### Crystals of space group P-6m2: elastic constant C12, volume per atom and elastic constant C44

Listed: elastic constant C12, volume per atom and elastic constant C44 of 8 crystals of space group P-6m2, computed with MACE-MPA-0 in MACE 0.3.16. Mean atomic masses are taken from the formulas, not from the calculations.

\begin{tabular}{lrrrr}
\hline
crystal & C12 (GPa) & volume per atom (Å³) & C44 (GPa) & mean atomic mass (u) \\
\hline
Al6CuIr & 159.7 & 15.45 & 23.5 & 52 \\
Ca3HfAs2C & 277.8 & 25.13 & 21.3 & 66 \\
Sc2CdPbO6 & 189.2 & 14.08 & 34.3 & 51 \\
ZrTa6SiC4 & 188.5 & 13.53 & 50.2 & 104 \\
Pt4GePb & 206.7 & 17.25 & 1.4 & 177 \\
TiNb3C2N2 & 209.4 & 10.79 & 127.1 & 47 \\
Co2Ni2SiGe & 221.1 & 11.22 & 55.4 & 56 \\
Ti12TlSnPb2 & 145.8 & 18.41 & 7.6 & 82 \\
\hline
\end{tabular}

- The highest elastic constant C44 is found for TiNb3C2N2 (127.1 GPa), the lowest for Pt4GePb (1.4 GPa).
- A tendency is seen: as the volume per atom rises, the elastic constant C44 mostly falls.
- The trend is not followed by Ca3HfAs2C and Pt4GePb. The volume per atom of Ca3HfAs2C is larger (25.13 Å³, against 17.25 Å³ for Pt4GePb), while the elastic constant C44 of Ca3HfAs2C, at 21.3 GPa, is higher than the 1.4 GPa of Pt4GePb.
- Averaged over the 3 crystals that contain carbon, the elastic constant C44 is 66.2 GPa. Over the remaining crystals it is 24.4 GPa.